### Computed density of states near the Fermi level and density of selected crystals of space group R3m that contain tin

The table below gives the density of states near the Fermi level and density of 14 crystals of space group R3m that contain tin. All values were calculated with PBE in VASP.

| crystal | DOS within 0.2 eV of the Fermi level (states/eV per atom) | density (g/cm³) |
|---|---|---|
| CdSnP2 | 0.14 | 4.59 |
| Mg2Sn3O5 | 0.20 | 4.88 |
| SiGe4Sn5 | 0.16 | 5.08 |
| CaSnPN | 0.10 | 4.69 |
| Li4Au2SnPb | 0.26 | 8.53 |
| Ge7Sn3 | 0.12 | 5.20 |
| CdFe3Sn | 0.93 | 8.21 |
| SiSn5Pb4 | 0.23 | 6.41 |
| Si2Ge7Sn | 0.05 | 4.68 |
| Ni3PtSn4 | 0.39 | 9.82 |
| V2GeSn | 0.91 | 6.22 |
| Si2Ge5Sn | 0.05 | 4.59 |
| Si2GeSn2 | 0.21 | 4.52 |
| SnPbBiP | 0.41 | 6.73 |

The density ranges from 4.52 g/cm³ for Si2GeSn2 to 9.82 g/cm³ for Ni3PtSn4. In most cases, the crystals with a higher density are also those with a higher density of states near the Fermi level. The tendency does not hold for CaSnPN and Si2GeSn2. With 4.69 g/cm³ against 4.52 g/cm³, CaSnPN has the higher density, but with 0.10 states/eV per atom against 0.21 states/eV per atom, its density of states near the Fermi level is lower. The mean density is 5.05 g/cm³ for the 6 crystals that contain germanium and 6.73 g/cm³ for all others.